## Minimum direct gap and mean nearest-neighbour distance of films with (010) faces that contain chlorine

For each of 12 films with (010) faces that contain chlorine, the table shows the minimum direct gap and mean nearest-neighbour distance. These figures were computed with PBEsol, using VASP 6.6.1.

| crystal | crystal structure | film | minimum direct gap (eV) | mean nearest-neighbour distance (Å) |
|---|---|---|---|---|
| KClO3(010) | – | 11 Å, O at the surface | 5.1 | 1.739 |
| SrCl2(010) | Pnnm | 10.0 Å | 5.1 | 2.823 |
| K4NaCl5(010) | Immm | 12.3 Å | 4.9 | 3.003 |
| Li5BrCl4(010) | Immm | 7.7 Å | 4.8 | 2.503 |
| Li4BrCl3(010) | C2/m | 9.1 Å | 4.7 | 2.439 |
| LaCN2Cl(010) | P2_1/m | 4.0 Å | 3.7 | 1.779 |
| K2SCl2O5(010) | – | 11 Å, S at the surface | 3.5 | 1.783 |
| Sr2CN2Cl2(010) | C2/m | 4.2 Å | 3.4 | 2.045 |
| K2SeCl2O5(010) | – | 11 Å, Se at the surface | 2.3 | 1.804 |
| BaPCl(010) | Cc | 4.7 Å | 1.2 | 2.521 |
| Cu2BrCl(010) | Pmc2_1 | 13.2 Å | 1.0 | 2.306 |
| In4N3Cl3(010) | Cm | 7.6 Å | 0.2 | 2.206 |

At one end of the mean nearest-neighbour distance column stands K4NaCl5(010) with 3.003 Å. At the other end stands KClO3(010) with 1.739 Å. Between the minimum direct gap and the mean nearest-neighbour distance, this table shows no clear connection.